## Crystals of the CsCl type: elastic constant C44, formation energy, shear modulus and elastic constant C11

The table lists the elastic constant C44, formation energy, shear modulus and elastic constant C11 of 9 crystals of the CsCl type, calculated with PBE in SIESTA 5.4.2.

| crystal | C44 (GPa) | formation energy (eV/atom) | shear modulus (GPa) | C11 (GPa) |
|---|---|---|---|---|
| LiAu | 48.5 | -0.56 | 26 | 83 |
| LuHg | 44.1 | -0.57 | 27 | 91 |
| CdAg | 62.6 | -0.10 | 31 | 112 |
| TiZn | 111.5 | -0.20 | 39 | 122 |
| ZrCu | 47.0 | -0.09 | 29 | 144 |
| NbV | 12.8 | 0.05 | 25 | 252 |
| HfOs | 108.7 | -0.68 | 120 | 412 |
| TiRu | 89.8 | -0.76 | 111 | 422 |
| RuSi | 70.0 | -0.63 | 104 | 487 |

The shear modulus tends to fall as the formation energy rises across the table. CdAg departs from this tendency: its formation energy is higher than that of LiAu (-0.10 eV/atom against -0.56 eV/atom), yet its shear modulus is higher (31 GPa against 26 GPa). Of the crystals listed, NbV has the highest formation energy (0.05 eV/atom) and TiRu the lowest (-0.76 eV/atom).